Formation energy, density and mean nearest-neighbour distance for a set of crystals that contain titanium

Listed below are 9 crystals that contain titanium, each with its formation energy, density and mean nearest-neighbour distance, all calculated with LDA as implemented in VASP.

\begin{tabular}{lrrrr}
\hline
crystal & structure & formation energy (eV/atom) & density (g/cm³) & mean nearest-neighbour distance (Å) \\
\hline
TiZnMoO6 & Cm & -2.5078 & 5.0 & 1.81 \\
TiTaNbVO8 & Cm & -3.0360 & 5.6 & 1.88 \\
TiWC & I-4m2 & -0.4191 & 10.8 & 2.03 \\
Ti3V2CN4 & R-3m & -1.7011 & 5.9 & 2.06 \\
ZrTiO4 & R-3m & -3.5151 & 5.8 & 2.07 \\
Ti2Nb2CN3 & I4/mmm & -1.5823 & 7.0 & 2.13 \\
Ti2GaN & P6\_3/mmc & -1.4847 & 6.0 & 2.22 \\
TiGe2 & Fddd & -0.5289 & 7.0 & 2.59 \\
TiTaSi2 & P4/mmm & -0.3742 & 8.2 & 2.69 \\
\hline
\end{tabular}

A higher density is, for the most part, accompanied by a higher formation energy. ZrTiO4 departs from this trend. Its density is higher than that of TiZnMoO6 (5.8 g/cm³ against 5.0 g/cm³), yet its formation energy is lower (-3.5151 eV/atom against -2.5078 eV/atom). With a density of 5.9 g/cm³, Ti3V2CN4 closely matches ZrTiO4 (5.8 g/cm³), but the formation energy of Ti3V2CN4, -1.7011 eV/atom, is clearly distinct from the -3.5151 eV/atom of ZrTiO4.